# Films with (110) faces that contain nitrogen: mean nearest-neighbour distance and surface energy from calculation

We calculated the mean nearest-neighbour distance and surface energy of 20 films with (110) faces that contain nitrogen using PET-OMat-S as implemented in UPET 0.3.1. The table below collects the values.

| crystal | crystal structure | film | mean nearest-neighbour distance (Å) | surface energy (J/m²) |
|---|---|---|---|---|
| InN(110) | zinc blende | 5.4 Å | 2.1154 | 1.334 |
| TiN(110) | rock salt | 8.9 Å | 2.0497 | 2.647 |
| GaN(110) | zinc blende | 8.1 Å | 1.9229 | 1.749 |
| Y4TaN5(110) | I4 | 21.1 Å | 2.2280 | 1.401 |
| NbN(110) | I4_1md | 7.1 Å | 2.1583 | 2.551 |
| GdN(110) | rock salt | 10.4 Å | 2.2970 | 1.564 |
| MgHfN2(110) | I-42d | 8.6 Å | 2.0318 | 1.773 |
| ScN(110) | rock salt | 7.9 Å | 2.1597 | 2.752 |
| Zr2TiN3(110) | I4/mmm | 6.8 Å | 2.1737 | 1.099 |
| HfNbCN(110) | P4/mmm | 11.2 Å | 2.1826 | 1.202 |
| Y2ScInN4(110) | P4mm | 11.9 Å | 2.2851 | 0.829 |
| Ti2CN(110) | P4/mmm | 10.6 Å | 2.0861 | 1.269 |
| ZrHfNbN3(110) | I4mm | 4.5 Å | 2.1710 | 1.117 |
| VMnN(110) | I4_1md | 4.2 Å | 1.8600 | 2.055 |
| HfTiNbN3(110) | I4mm | 8.7 Å | 2.1345 | 1.078 |
| SiN2(110) | Pa-3 | 9.4 Å | 1.6033 | 4.097 |
| NbVN2(110) | Cmc2_1 | 7.9 Å | 2.0720 | 2.647 |
| BN(110) | zinc blende | 6.4 Å | 1.5106 | 2.841 |
| Ti4CN3(110) | P4/mmm | 10.6 Å | 2.0741 | 1.188 |
| ScInN2(110) | P4/mmm | 6.9 Å | 2.2492 | 0.888 |

The mean nearest-neighbour distance ranged from 1.5106 Å for BN(110) to 2.2970 Å for GdN(110). Crystals with a higher surface energy mostly had a smaller mean nearest-neighbour distance. The tendency did not hold for GdN(110) and HfTiNbN3(110). Although GdN(110) had the higher surface energy, 1.564 J/m² against 1.078 J/m², its mean nearest-neighbour distance was larger (2.2970 Å against 2.1345 Å).